The band gaps shown here for 11 crystals that contain lithium come from LDA calculations run in PySCF 2.15.1. All geometries were relaxed with PBE first, and the values here were calculated on those. The mean atomic mass isn't a calculated result. It follows directly from the formula.

```json
[
  {"crystal": "BaLiBi (P-62m)", "mean atomic mass (u)": 117.8, "band gap (eV)": 0.6},
  {"crystal": "Cs2LiYCl6 (Fm-3m)", "mean atomic mass (u)": 57.4, "band gap (eV)": 4.7},
  {"crystal": "LiAgCl2 (Pmn2_1)", "mean atomic mass (u)": 46.4, "band gap (eV)": 2.0},
  {"crystal": "LiLaO2 (P3m1)", "mean atomic mass (u)": 44.5, "band gap (eV)": 1.8},
  {"crystal": "LiInO2 (P-6m2)", "mean atomic mass (u)": 38.4, "band gap (eV)": 0.3},
  {"crystal": "Li8PbO6 (R-3)", "mean atomic mass (u)": 23.9, "band gap (eV)": 2.2},
  {"crystal": "Li8HfO6 (R-3)", "mean atomic mass (u)": 22.0, "band gap (eV)": 5.4},
  {"crystal": "Li3AgB4C4 (P2/m)", "mean atomic mass (u)": 18.3, "band gap (eV)": 0.4},
  {"crystal": "Li8ZrO6 (R-3)", "mean atomic mass (u)": 16.2, "band gap (eV)": 4.9},
  {"crystal": "Li2NCl (P-6m2)", "mean atomic mass (u)": 15.8, "band gap (eV)": 0.0},
  {"crystal": "Li4SiO4 (Cmcm)", "mean atomic mass (u)": 13.3, "band gap (eV)": 5.2}
]
```

The band gap ranges from 0.0 eV for Li2NCl up to 5.4 eV for Li8HfO6. For this set, the band gap and the mean atomic mass look largely unrelated.